Oxygen vacancies: defect formation energy and outward shift of the neighbours

Listed below are 10 oxygen vacancies with their defect formation energy and outward shift of the neighbours, each worked out in SevenNet 0.13.0 with SevenNet-l3i5+D3(BJ).

| crystal | crystal structure | defect | defect formation energy (eV) | mean outward shift of neighbours (Å) |
|---|---|---|---|---|
| GePbO4 | Cmmm | O vacancy (3-fold site), cell of 23 atoms | 1.912 | 0.18 |
| AlInO3 | R3c | O vacancy, cell of 39 atoms | 5.404 | -0.02 |
| La2LuYO6 | P3m1 | O vacancy (next to 3 La and 1 Y), cell of 29 atoms | 6.631 | -0.02 |
| MgSn2O3 | P2_1/m | O vacancy (next to 4 Sn), cell of 23 atoms | 3.532 | -0.07 |
| Zn3CdSn2O8 | Imm2 | O vacancy (next to 1 Cd, 1 Sn and 2 Zn), cell of 27 atoms | 3.562 | -0.09 |
| GeSnO4 | Cmmm | O vacancy (next to 2 Ge and 1 Sn), cell of 23 atoms | 3.689 | -0.18 |
| LaAs3O9 | C222_1 | O vacancy (site 5 of 5), cell of 25 atoms | 1.191 | -0.22 |
| ZrSiO4 | I4_1/a | O vacancy, cell of 23 atoms | 5.967 | -0.24 |
| MgZnO2 | P3m1 | O vacancy (site 8 of 8), cell of 47 atoms | 4.046 | -0.26 |
| Zr3GeO8 | I-42m | O vacancy (4-fold site), cell of 23 atoms | 3.852 | -0.31 |

Of all the crystals in the table, the O vacancy in GePbO4 has the largest outward shift of the neighbours at 0.18 Å, while the O vacancy in Zr3GeO8 has the smallest outward shift of the neighbours at -0.31 Å. For these crystals, the outward shift of the neighbours and the defect formation energy appear to vary independently of each other.

Each defect is neutral, and its energy assumes that atoms are exchanged with the pure elements.